**Crystals that contain indium: elastic constant C44 and Debye temperature**

Calculations with PET-OMat-S in UPET 0.3.1 supplied the elastic constant C44 and Debye temperature for the 10 crystals that contain indium listed here.

```
crystal     structure  C44 (GPa)  elastic Debye temperature (K)
Sc2AlIn3N6       P31m         55                         453.17
VIn3O6             R3         58                         433.20
LuGaIn2O6       P-6m2         64                         394.10
ZnIn2S4        spinel         41                         302.58
Ga2InAs3         P3m1         28                         276.25
GaInAs2         P-4m2         38                         261.24
AlIn2Sb2P       I-4m2         31                         239.07
InCuPd2          P3m1         42                         226.20
LiLu2ZnIn2      P-6m2         28                         223.26
In4Sb2PN          R3m         10                         134.82
```

The elastic constant C44 ranges from 10 GPa for In4Sb2PN to 64 GPa for LuGaIn2O6. A higher elastic constant C44 usually goes along with a higher Debye temperature, although the pattern is not strict. One departure from the rule concerns InCuPd2 and Ga2InAs3. Although InCuPd2 has the higher elastic constant C44 (42 GPa, compared with 28 GPa), its Debye temperature of 226.20 K is lower than the 276.25 K of Ga2InAs3.